Films with (010) faces: computed electron affinity and ionisation energy

For 13 films with (010) faces, the electron affinity and ionisation energy were calculated with r2SCAN using VASP. The values are given below. All structures were relaxed with PBEsol before these calculations were carried out.

```
crystal          crystal structure                    film  electron affinity (eV)  ionisation energy (eV)
AlH3(010)                     Pnnm                  11.0 Å                    3.13                    6.58
Cd5Te4Se(010)                  R3m                   6.8 Å                    3.62                    5.52
La3B3S2O7(010)                   –   8 Å, S at the surface                    3.26                    5.56
TiNbO4(010)                   Pnc2                   9.3 Å                    4.55                    4.65
AlHO2(010)                    Pnma                   4.3 Å                    4.31                    8.87
Bi4Te3S3(010)                   Cm                   8.4 Å                    3.91                    5.03
SnPb2S3(010)                  Immm                   8.8 Å                    3.38                    4.18
AlIn2Sb2As(010)               Imm2                  19.9 Å                    4.04                    4.80
Ta2O5(010)                       –  13 Å, O at the surface                    4.53                    5.86
Al2O3(010)                    Pbcn                   9.6 Å                    3.49                    6.66
Nb2AsP(010)                     Pc                   9.6 Å                    3.90                    3.97
NaLiAl2O4(010)                C2/m                   7.1 Å                    1.73                    5.52
Sr2ZnWO6(010)               P2_1/c                  11.2 Å                    3.76                    6.27
```

The values of electron affinity show no clear dependence on ionisation energy here. In terms of electron affinity, TiNbO4(010) comes out on top with 4.55 eV, and NaLiAl2O4(010) at the bottom with 1.73 eV. A pair with nearly identical ionisation energy is La3B3S2O7(010) and NaLiAl2O4(010), at 5.56 eV and 5.52 eV. Their values of electron affinity, 3.26 eV and 1.73 eV, are quite different.